**Volume per atom and formation energy for a set of crystals of space group P4_2/mnm**

We report calculated volume per atom and formation energy for 14 crystals of space group P4_2/mnm. Calculations used PBE+U in VASP. Unlike the other columns, the mean atomic mass follows from the chemical formula rather than from calculation.

| crystal | mean atomic mass (u) | volume per atom (Å³) | formation energy (eV/atom) |
|---|---|---|---|
| EuTmHg2Sn | 168.2 | 27.66 | -0.43 |
| EuDyNi2Pb | 127.8 | 21.74 | -0.30 |
| GdCr4Ga2 | 72.1 | 16.13 | 0.10 |
| CoAg3O3 | 61.5 | 14.69 | -0.56 |
| K2Mn4Zn2O7 | 36.0 | 14.57 | -1.81 |
| Fe2HgF6 | 47.4 | 14.25 | -2.29 |
| EuFe4Si2 | 61.6 | 13.99 | -0.22 |
| GdFe4Si2 | 62.4 | 13.56 | -0.42 |
| Na2LiCoO3 | 22.8 | 12.57 | -1.63 |
| CoSb2O6 | 44.3 | 11.69 | -1.81 |
| CoNi2F6 | 32.3 | 11.67 | -2.36 |
| Li2CoCuO3 | 26.3 | 10.28 | -1.47 |
| Cr2SO6 | 25.8 | 9.34 | -1.78 |
| Co2SO6 | 27.3 | 9.12 | -1.16 |

Among the listed crystals, volume per atom is largest for EuTmHg2Sn (27.66 Å³) and smallest for Co2SO6 (9.12 Å³). In most cases the volume per atom is larger where the mean atomic mass is higher. GdFe4Si2 deviates from this trend: its mean atomic mass (62.4 u) exceeds that of K2Mn4Zn2O7 (36.0 u), yet its volume per atom (13.56 Å³) is smaller than that of K2Mn4Zn2O7 (14.57 Å³). A second exception is Co2SO6 against Na2LiCoO3: the mean atomic mass of Co2SO6 is higher (27.3 u against 22.8 u), yet its volume per atom is smaller (9.12 Å³ against 12.57 Å³). The 3 crystals that contain europium have a mean volume per atom of 21.13 Å³, against 12.53 Å³ for the remainder.